We calculate the shear modulus and formation energy of 7 crystals that contain tantalum with BEEF-vdW, running VASP 6.6.1, and collect the results in this table. The formula alone fixes the mean atomic mass, so this column is not a calculated result.

| crystal | structure | shear modulus (GPa) | mean atomic mass (u) | formation energy (eV/atom) |
|---|---|---|---|---|
| TaSi3Ge4 | P-43m | 26 | 69.47 | 0.435 |
| TaPd | P4/mmm | 71 | 143.69 | -0.226 |
| TaCuRu2 | Heusler | 76 | 111.66 | -0.105 |
| TaRh | P4/mmm | 85 | 141.93 | -0.454 |
| TaPt | P4/mmm | 112 | 188.01 | -0.587 |
| Ta3VC4 | Pm-3m | 206 | 80.23 | -0.561 |
| TaV3C4 | Pm-3m | 214 | 47.73 | -0.467 |

- As a rule, though not without exceptions, the shear modulus is lower where the formation energy is higher.
- The tendency does not hold for TaV3C4 and TaPt. Although TaV3C4 has a higher formation energy (-0.467 eV/atom, against -0.587 eV/atom for TaPt), its shear modulus of 214 GPa is higher than the 112 GPa of TaPt.
- The table's highest shear modulus belongs to TaV3C4 (214 GPa), its lowest to TaSi3Ge4 (26 GPa).